Table of crystals of three elements with their maximum atomic spin moment and density of states near the Fermi level

Below you'll find maximum atomic spin moment and density of states near the Fermi level for 18 crystals of three elements. These are calculated values (PBE, run in GPAW 26.7.0). The mean atomic mass isn't a calculated result. It follows directly from the formula.

```
crystal    structure  max. spin moment of an atom (μB)  mean atomic mass (u)  DOS within 0.2 eV of the Fermi level (states/eV per atom)
CdCu2O3         P3m1                               0.4                  47.9                                                       0.85
Al3Co4Si          R3                               0.5                  43.1                                                       0.77
Fe2BiP         P-6m2                               1.1                  87.9                                                       1.23
Co3AgW2         R-3m                               1.4                 108.7                                                       1.57
ScCo4Si        P-6m2                               1.4                  51.5                                                       1.16
Co3Cu2Ru        P3m1                               1.7                  67.5                                                       0.91
LiVS2          P-3m1                               1.8                  30.5                                                       0.94
Co3Ni3Cu2       P4mm                               1.8                  60.0                                                       1.19
AlCoNi6       P4/mmm                               1.9                  54.8                                                       1.26
Cr3Fe3Ge2      P-6m2                               1.9                  58.6                                                       0.86
Fe2CoAg         Pmmm                               2.7                  69.6                                                       0.72
AlFeNi2       P4/mmm                               2.7                  50.1                                                       0.80
Fe5CuPt2        Cmmm                               2.8                  91.6                                                       0.81
MnPC            Pmm2                               3.0                  32.6                                                       0.52
Mn2PbSb        P-6m2                               3.2                 109.7                                                       0.54
MnRh2Ge      Heusler                               3.6                  83.3                                                       0.51
MnFe2Pd3      P4/mmm                               3.7                  81.0                                                       0.71
Mn2TeS          R-3m                               3.8                  67.4                                                       0.61
```

There is a general tendency for the density of states near the Fermi level to be lower where the maximum atomic spin moment is larger, with some exceptions. One exception is AlCoNi6 compared with Al3Co4Si: the maximum atomic spin moment of AlCoNi6 is larger (1.9 μB against 0.5 μB), but its density of states near the Fermi level is higher, at 1.26 states/eV per atom against 0.77 states/eV per atom. The density of states near the Fermi level ranges from 0.51 states/eV per atom for MnRh2Ge up to 1.57 states/eV per atom for Co3AgW2.